Listed here are 10 crystals that contain indium with their band gaps, as calculated with HSEsol in VASP 6.6.1. Before these calculations I relaxed the crystal structures with a different method, PBE. Of the quantities listed, only the mean atomic mass is not a calculated value, because it is given by the formula.

\begin{tabular}{lrr}
\hline
crystal & band gap (eV) & mean atomic mass (u) \\
\hline
ScInO3 (P6\_3/mmc) & 3.60 & 42 \\
Li2GaInO4 (P-3m1) & 3.41 & 33 \\
Y2GaInN4 (I-4m2) & 2.34 & 52 \\
YAlIn2N4 (P3m1) & 1.61 & 50 \\
Y2InN3 (P-3m1) & 1.59 & 56 \\
YInN2 (P3m1) & 1.50 & 58 \\
GaInN2 (P3m1) & 1.23 & 53 \\
InPb2BiO6 (Fm-3m) & 0.88 & 83 \\
AlGaIn2As4 (Cm) & 0.71 & 78 \\
GaInAsN (Pmm2) & 0.00 & 68 \\
\hline
\end{tabular}

A larger band gap mostly goes with a lower mean atomic mass in this table. The mean atomic mass of InPb2BiO6 is higher than that of GaInAsN (83 u against 68 u), even though InPb2BiO6 has the larger band gap (0.88 eV against 0.00 eV).

The 3 crystals that contain oxygen have a mean band gap of 2.63 eV. The others average 1.28 eV. The largest band gap in the table belongs to ScInO3 (3.60 eV), the smallest to GaInAsN (0.00 eV).